Using VASP 6.6.1 with PBE, Debye temperature, mean nearest-neighbour distance, Young's modulus and Poisson's ratio were computed for 9 crystals with the half-Heusler structure, and these values make up the table below.

| crystal | elastic Debye temperature (K) | mean nearest-neighbour distance (Å) | Young's modulus (GPa) | Poisson's ratio |
|---|---|---|---|---|
| TiNiSb | 362 | 2.58 | 149.51 | 0.3011 |
| AgHgO | 124 | 2.56 | 26.79 | 0.4448 |
| CoPdSi | 385 | 2.38 | 158.83 | 0.3471 |
| ScAuGe | 262 | 2.72 | 103.19 | 0.3213 |
| MgPtSb | 238 | 2.75 | 91.72 | 0.3278 |
| YNiSb | 336 | 2.76 | 138.11 | 0.2445 |
| LaOF | 370 | 2.50 | 124.81 | 0.3249 |
| NbNiSi | 441 | 2.45 | 185.59 | 0.3245 |
| TiFeTe | 404 | 2.55 | 189.73 | 0.2818 |

The mean nearest-neighbour distance ranges from 2.38 Å for CoPdSi up to 2.76 Å for YNiSb. Next, set mean nearest-neighbour distance against Debye temperature. On the whole, the crystals with a larger mean nearest-neighbour distance are those with a lower Debye temperature. Compare YNiSb with AgHgO. With 2.76 Å against 2.56 Å, YNiSb has the larger mean nearest-neighbour distance, and still its Debye temperature is higher: 336 K against 124 K.